**Crystals that contain gallium and their mean nearest-neighbour distance and density**

For 8 crystals that contain gallium, the mean nearest-neighbour distance and density given below were obtained from GFN1-xTB calculations carried out in tblite. The mean atomic mass is not a result of the calculations but follows directly from the chemical formula.

| crystal | mean nearest-neighbour distance (Å) | mean atomic mass (u) | density (g/cm³) |
|---|---|---|---|
| Ga7Sb2As5 (R3m) | 2.515 | 79 | 5.15 |
| Ga7InAs8 (P3m1) | 2.492 | 75 | 5.17 |
| AlGa6SbAs6 (Cm) | 2.483 | 73 | 4.95 |
| Ga3AlAs4 (Cc) | 2.456 | 67 | 4.75 |
| Al2Ga2SbAs3 (Amm2) | 2.454 | 67 | 4.69 |
| AlGa6InP8 (Pm) | 2.426 | 50 | 3.70 |
| AlGaAsP (Cm) | 2.401 | 51 | 3.79 |
| YGa3In2N6 (P31m) | 1.974 | 51 | 6.51 |

Among these crystals, Ga7Sb2As5 has the largest mean nearest-neighbour distance (2.515 Å) and YGa3In2N6 the smallest mean nearest-neighbour distance (1.974 Å). A larger mean nearest-neighbour distance is, for most entries, accompanied by a higher mean atomic mass. The trend does not hold for AlGa6InP8 and YGa3In2N6. Although the mean nearest-neighbour distance of AlGa6InP8, 2.426 Å, is larger than that of YGa3In2N6, 1.974 Å, the mean atomic mass of AlGa6InP8 (50 u) is lower than that of YGa3In2N6 (51 u).